Results for crystals of two elements: band gaps

This table gives the band gaps of 9 crystals of two elements as calculated with HSEsol in VASP. All calculations start from structures that were relaxed earlier with PBE. No calculation enters the mean atomic mass, which follows from the composition given by each formula.

| crystal | structure | band gap (eV) | mean atomic mass (u) |
|---|---|---|---|
| SiGe | P-3m1 | 0.61 | 50 |
| BiSb | P2_1/m | 0.00 | 165 |
| Mg2Ge | antifluorite | 0.50 | 40 |
| PdSe2 | Pa-3 | 0.00 | 88 |
| MgO | rock salt | 6.07 | 20 |
| PbSe | rock salt | 0.77 | 143 |
| SiGe9 | Imm2 | 0.55 | 68 |
| GeO2 | P4_2/mnm | 3.04 | 35 |
| PdTe2 | Pa-3 | 0.00 | 121 |

The band gap and the mean atomic mass move mostly in opposite directions: a larger band gap usually goes with a lower mean atomic mass. The tendency does not hold for PbSe compared with Mg2Ge. With 0.77 eV its band gap is larger than the 0.50 eV of Mg2Ge, while its mean atomic mass of 143 u is higher than 40 u.